Point defects in crystals that contain iron, density of states near the Fermi level and maximum atomic spin moment

This entry collects 12 point defects in crystals that contain iron. For each one I list the density of states near the Fermi level and maximum atomic spin moment, calculated in VASP at the AM05 level. I used structures relaxed beforehand with PBE.

| crystal | crystal structure | defect | DOS within 0.4 eV of the Fermi level (states/eV per atom) | max. spin moment of an atom (μB) |
|---|---|---|---|---|
| FeReAs | P-62m | 16.7% Ni | 0.799 | 0.7 |
| Fe2TeO6 | P4_2/mnm | Nb-doped, cell of 36 atoms | 0.563 | 3.7 |
| MnFe6Co | P4/mmm | Ir-doped, cell of 32 atoms | 1.040 | 2.4 |
| Fe3CoNiPd | Amm2 | 25% Pt | 0.970 | 2.8 |
| Fe2Ni2CuAu | Pm | 25% Zn | 0.881 | 2.6 |
| FeCo6Pt7 | P4/mmm | 14.3% Pb | 1.274 | 3.0 |
| Fe2Ni2PdPt3 | Cmmm | 16.7% Au | 1.021 | 3.2 |
| Fe2CoNi3Pt2 | C2/m | 25% Zn | 0.976 | 2.9 |
| Fe2Co21B6 | Fm-3m | B interstitial, cell of 30 atoms | 0.992 | 2.8 |
| Fe | I4/mmm | Co-doped, cell of 32 atoms | 1.409 | 1.7 |
| Fe2P | P4/nmm | 6.25% Mn | 1.011 | 2.4 |
| FePd4 | R-3m | 25% Cr | 1.330 | 3.0 |

The density of states near the Fermi level does not follow the maximum atomic spin moment in any obvious way here. The maximum atomic spin moment runs from 0.7 μB for FeReAs with 16.7% Ni up to 3.7 μB for Nb-doped Fe2TeO6.